Worked example: defect formation energy and maximum gap near the Fermi level of point defects in crystals that contain silicon

Below you will find 7 point defects in crystals that contain silicon, together with their defect formation energy and maximum gap near the Fermi level. These numbers were calculated using the unnamed plane-wave code and r2SCAN+rVV10.

| crystal | crystal structure | defect | defect formation energy (eV) | max. gap near the Fermi level (eV) |
|---|---|---|---|---|
| Cs2SiF6 | Fm-3m | Cs vacancy, cell of 35 atoms | 8.14 | 8.26 |
| CdSiSnO5 | C2/c | Cd vacancy, cell of 47 atoms | 6.35 | 2.42 |
| Ge2SiN4 | R3m | N vacancy (site 3 of 4), cell of 27 atoms | 4.41 | 1.19 |
| SiSnS4 | P-4m2 | Si-on-S antisite (next to 2 Si), cell of 24 atoms | 3.10 | 0.55 |
| SiGe | zinc blende | F interstitial, cell of 33 atoms | −1.28 | 0.47 |
| Si3Ge5Sn2 | Imm2 | Ge-on-Si antisite (site 1 of 2), cell of 30 atoms | −0.02 | 0.43 |
| Si3Ge2 | Imm2 | Ge vacancy (site 4 of 4), cell of 29 atoms | 3.53 | 0.21 |

The defect formation energy ranges from −1.28 eV for the F interstitial in SiGe up to 8.14 eV for the Cs vacancy in Cs2SiF6. As a rule, crystals with a larger maximum gap near the Fermi level also have a higher defect formation energy, though there are exceptions. Compared with the Ge vacancy in Si3Ge2, the F interstitial in SiGe has the larger maximum gap near the Fermi level (0.47 eV against 0.21 eV), yet its defect formation energy of −1.28 eV is lower than the 3.53 eV of the Ge vacancy in Si3Ge2. Splitting the table in two is useful here: the 4 crystals that contain germanium average 1.66 eV in defect formation energy, and the others average 5.86 eV.

We treat the defects as neutral, and the energies assume that atoms are exchanged with the pure elements.